## Band gaps of crystals of space group R3m

The values in the table were obtained from PBEsol calculations in Elk and cover the band gaps of 17 crystals of space group R3m. The crystal structures had been relaxed beforehand with PBE. The mean atomic mass in the table was not a result of the calculations but followed from the formula of each crystal.

| crystal | band gap (eV) | mean atomic mass (u) |
|---|---|---|
| In2SbP | 0.00 | 95.59 |
| MgPbSeS | 0.74 | 85.63 |
| ZnCdSe2 | 0.48 | 83.93 |
| In2AsP | 0.00 | 83.88 |
| GeSe | 0.44 | 75.80 |
| GaAlAs2 | 0.60 | 61.64 |
| CdZnS2 | 1.13 | 60.48 |
| HfSiC2 | 1.19 | 57.65 |
| AlBiO3 | 2.45 | 56.79 |
| ZnSnN2 | 0.00 | 53.03 |
| AlSbP2 | 0.00 | 52.67 |
| Al2SbP | 0.33 | 51.67 |
| AlInP2 | 1.29 | 50.94 |
| MgCdS2 | 1.71 | 50.21 |
| ZnGeN2 | 0.00 | 41.51 |
| ZrSiC2 | 0.95 | 35.83 |
| ZnSiN2 | 0.60 | 30.37 |

For HfSiC2 and AlBiO3, the mean atomic mass was almost the same (57.65 u and 56.79 u), while the band gap was clearly different (1.19 eV and 2.45 eV). Within this set, knowing the mean atomic mass of a crystal said little about its band gap. Splitting the table gave a mean band gap of 0.11 eV for the 3 crystals that contain antimony and of 0.83 eV for the rest. Band gaps from PBEsol tend to be smaller than those found by measurement.